Computed volume per atom, elastic constant C44, Young's modulus and formation energy for crystals that contain platinum

For 14 crystals that contain platinum, we calculated the volume per atom, elastic constant C44, Young's modulus and formation energy. The calculations used r2SCAN and were carried out in GPAW 26.7.0.

| crystal | structure | volume per atom (Å³) | C44 (GPa) | Young's modulus (GPa) | formation energy (eV/atom) |
|---|---|---|---|---|---|
| MnPt3 | Cu3Au type | 15.1 | 113.3 | 238 | -0.49 |
| Nb3Pt | Pm-3n | 17.3 | 64.3 | 229 | -0.45 |
| AlPt | P2_13 | 14.6 | 79.5 | 217 | -1.10 |
| LaPt2 | cubic Laves | 20.0 | 71.8 | 162 | -1.15 |
| SrPt2 | cubic Laves | 20.1 | 61.5 | 141 | -0.93 |
| YPtSb | half-Heusler | 23.8 | 53.0 | 135 | -1.37 |
| AuPt | R-3m | 16.5 | 28.9 | 129 | 0.03 |
| Al2Pt | antifluorite | 17.2 | 49.2 | 118 | -0.95 |
| LiMgPtSn | F-43m | 16.8 | 76.0 | 118 | -0.70 |
| PtS | P4_2/mmc | 18.6 | 28.9 | 99 | -0.57 |
| Li2Pt | P6/mmm | 13.5 | 17.1 | 80 | -0.55 |
| Ga2Pt | antifluorite | 17.4 | 30.5 | 67 | -0.65 |
| Rb2PtCl6 | Fm-3m | 27.3 | 11.5 | 24 | -1.49 |
| Rb2PtI6 | Fm-3m | 41.0 | 7.9 | 15 | -1.08 |

At the top of the elastic constant C44 scale sits MnPt3, with 113.3 GPa. At the bottom sits Rb2PtI6, with 7.9 GPa. Look down the table, and a pattern appears. A higher elastic constant C44 generally goes with a higher Young's modulus. Compare LiMgPtSn with SrPt2. The elastic constant C44 is 76.0 GPa for LiMgPtSn and 61.5 GPa for SrPt2. The Young's modulus is 118 GPa for LiMgPtSn and 141 GPa for SrPt2. So LiMgPtSn has the higher elastic constant C44 but the lower Young's modulus.